Calculated energy above the bulk and density of states near the Fermi level for sheets that contain copper

Each row is one of 13 sheets that contain copper, with its calculated energy above the bulk and density of states near the Fermi level. The method was rev-vdW-DF2, and the program was VASP.

| crystal | form | energy above the bulk (J/m²) | DOS within 0.2 eV of the Fermi level (states/eV per atom) |
|---|---|---|---|
| CuCl2 | 2 layers | 0.219 | 0.397 |
| FeCuCl4 | 2 layers | 0.226 | 0.609 |
| FeCuI4 | single layer | 0.247 | 1.028 |
| CuBr2 | single layer | 0.281 | 0.888 |
| CuSn3O4 | single layer | 0.318 | 0.213 |
| AlCuSe2 | single layer | 0.331 | 0.199 |
| AlCuPBr | 2 layers | 0.404 | 0.479 |
| CuSn2O3 | 2 layers | 0.418 | 0.207 |
| CrCuTe2 | 2 layers | 0.436 | 0.633 |
| CuO2 | single layer | 0.482 | 1.603 |
| CuSe | 3 layers | 0.562 | 0.721 |
| Cu2TeS | 2 layers | 0.598 | 0.665 |
| CuPbO2 | 4 layers | 0.689 | 0.280 |

Energy above the bulk and density of states near the Fermi level show no clear relation in this table. The highest energy above the bulk belongs to CuPbO2 (0.689 J/m²), and the lowest energy above the bulk to CuCl2 (0.219 J/m²).